Mean nearest-neighbour distance and surface energy: calculated values for films with (10-10) faces

This table gives calculated values of the mean nearest-neighbour distance and surface energy for 8 films with (10-10) faces, obtained with PET-MAD-S 1.6 in UPET.

```json
[
  {"crystal": "InSb(10-10)", "crystal structure": "wurtzite", "film": "16.2 Å", "mean nearest-neighbour distance (Å)": 2.8087, "surface energy (J/m²)": 0.396},
  {"crystal": "CdS(10-10)", "crystal structure": "wurtzite", "film": "10.9 Å", "mean nearest-neighbour distance (Å)": 2.4830, "surface energy (J/m²)": 0.411},
  {"crystal": "Bi2Se(10-10)", "crystal structure": "P-3m1", "film": "10.8 Å", "mean nearest-neighbour distance (Å)": 2.8986, "surface energy (J/m²)": 0.440},
  {"crystal": "YMg2(10-10)", "crystal structure": "P6_3/mmc", "film": "10.4 Å", "mean nearest-neighbour distance (Å)": 3.1332, "surface energy (J/m²)": 0.993},
  {"crystal": "Ti3Be2Ga(10-10)", "crystal structure": "P-3m1", "film": "7.3 Å", "mean nearest-neighbour distance (Å)": 2.4451, "surface energy (J/m²)": 2.164},
  {"crystal": "Zr2HfN3(10-10)", "crystal structure": "P-3m1", "film": "5.5 Å", "mean nearest-neighbour distance (Å)": 2.0979, "surface energy (J/m²)": 2.583},
  {"crystal": "Zr2CN(10-10)", "crystal structure": "R-3m", "film": "4.7 Å", "mean nearest-neighbour distance (Å)": 2.1097, "surface energy (J/m²)": 3.277},
  {"crystal": "Ta2C(10-10)", "crystal structure": "CdI2 type", "film": "8.1 Å", "mean nearest-neighbour distance (Å)": 2.1331, "surface energy (J/m²)": 3.806}
]
```

In most of the table, where the mean nearest-neighbour distance is larger, the surface energy is lower. YMg2(10-10) and InSb(10-10) run against this tendency. Although the mean nearest-neighbour distance of YMg2(10-10) is larger, 3.1332 Å as against 2.8087 Å, its surface energy (0.993 J/m²) is higher than that of InSb(10-10) (0.396 J/m²). CdS(10-10) and Ti3Be2Ga(10-10) have nearly the same mean nearest-neighbour distance (2.4830 Å and 2.4451 Å) but clearly different surface energies (0.411 J/m² and 2.164 J/m²).